**Bulk modulus and Debye temperature of crystals of three elements**

The table lists bulk modulus and Debye temperature for 10 crystals of three elements. All values were calculated at the PBE level with the unnamed plane-wave code.

<table>
<tr><th>crystal</th><th>structure</th><th>bulk modulus (GPa)</th><th>elastic Debye temperature (K)</th></tr>
<tr><td>MgMnTe2</td><td>P-4m2</td><td>36</td><td>174</td></tr>
<tr><td>TiCo2Sn</td><td>Heusler</td><td>166</td><td>419</td></tr>
<tr><td>AlGaO3</td><td>R32</td><td>215</td><td>732</td></tr>
<tr><td>InCu2Ag</td><td>P4/mmm</td><td>100</td><td>222</td></tr>
<tr><td>MgCo2O4</td><td>spinel</td><td>192</td><td>595</td></tr>
<tr><td>Lu2Ga8Cu</td><td>P4/mmm</td><td>70</td><td>259</td></tr>
<tr><td>TiGeO3</td><td>cubic perovskite</td><td>181</td><td>609</td></tr>
<tr><td>PtRhPb4</td><td>I422</td><td>77</td><td>157</td></tr>
<tr><td>CuScO2</td><td>P6_3/mmc</td><td>136</td><td>459</td></tr>
<tr><td>KBiO2</td><td>R-3m</td><td>67</td><td>302</td></tr>
</table>

AlGaO3 has the highest Debye temperature here (732 K). PtRhPb4 has the lowest (157 K). Where the Debye temperature is higher, the bulk modulus is usually higher too. The tendency does not hold for KBiO2 compared with InCu2Ag. KBiO2 has the higher Debye temperature, 302 K against 222 K. Its bulk modulus of 67 GPa is still lower than the 100 GPa of InCu2Ag.